Calculated values of the electron affinity, ionisation energy and band gap are given below for 10 sheets that contain sulfur. They were obtained with PBEsol, using CP2K. The geometries had been obtained in advance by relaxation with PBE+D3(BJ).

```
crystal          form  electron affinity (eV)  ionisation energy (eV)  band gap (eV)
HfSnS4   single layer                     6.4                     6.7           0.24
Hf2TiS6  single layer                     5.7                     6.3           0.55
ZrHfS4       2 layers                     5.6                     6.6           0.98
HfS2         3 layers                     5.4                     6.4           1.07
HfSeS        4 layers                     5.3                     5.9           0.57
PtSnS4       2 layers                     5.1                     6.2           1.02
PtS2         4 layers                     4.7                     5.1           0.36
MoS2     single layer                     4.2                     6.0           1.81
WMo2S6   single layer                     4.1                     5.9           1.84
W2MoS6   single layer                     3.8                     5.7           1.88
```

Among the crystals listed, W2MoS6 has the largest band gap, at 1.88 eV, whereas the smallest band gap, 0.24 eV, belongs to HfSnS4. A tendency is seen for the band gap to decrease as the electron affinity increases: crystals with a larger electron affinity mostly show a smaller band gap. Comparison of ZrHfS4 with PtS2 shows a departure from this pattern. The electron affinity of ZrHfS4 is larger (5.6 eV compared with 4.7 eV), whereas its band gap is larger (0.98 eV compared with 0.36 eV). The mean band gap is 1.84 eV among the 3 crystals that contain molybdenum and 0.68 eV among the remaining ones.